### Computed volume per atom, band gap, elastic constant C12 and Young's modulus for crystals of space group R3m that contain arsenic

Listed below are 10 crystals of space group R3m that contain arsenic with their volume per atom, band gap, elastic constant C12 and Young's modulus, each worked out in VASP 6.6.1 with PBEsol.

| crystal | volume per atom (Å³) | band gap (eV) | C12 (GPa) | Young's modulus (GPa) |
|---|---|---|---|---|
| InBAs2 | 20.41 | 0.000 | 45.31 | 86.69 |
| SrAsH | 21.42 | 0.436 | 24.31 | 55.25 |
| Ga2In3As3P2 | 24.87 | 0.000 | 41.47 | 85.92 |
| Al3GaBiAs3 | 24.94 | 0.000 | 42.33 | 80.05 |
| GaIn3As3P | 26.17 | 0.000 | 39.53 | 75.89 |
| BiAs | 27.23 | 0.000 | 32.09 | 68.56 |
| In4As3P | 27.52 | 0.000 | 39.79 | 71.66 |
| Ga2In3Sb2As3 | 28.45 | 0.000 | 36.32 | 66.18 |
| In2SbAs | 31.39 | 0.000 | 33.17 | 58.15 |
| Cd2AsI | 32.65 | 0.000 | 37.11 | 20.72 |

Of all the crystals in the table, InBAs2 has the highest elastic constant C12 at 45.31 GPa, while SrAsH has the lowest elastic constant C12 at 24.31 GPa. On the whole, crystals with a higher elastic constant C12 also have a higher Young's modulus, though not every pair follows this.

Cd2AsI goes against this: its elastic constant C12 is higher than that of BiAs (37.11 GPa against 32.09 GPa), yet its Young's modulus is lower (20.72 GPa against 68.56 GPa). The 6 crystals that contain indium have a mean elastic constant C12 of 39.27 GPa. The others average 33.96 GPa.

A calculation of this kind cannot tell us whether a crystal can be made, and some of the crystals listed here exist only on paper.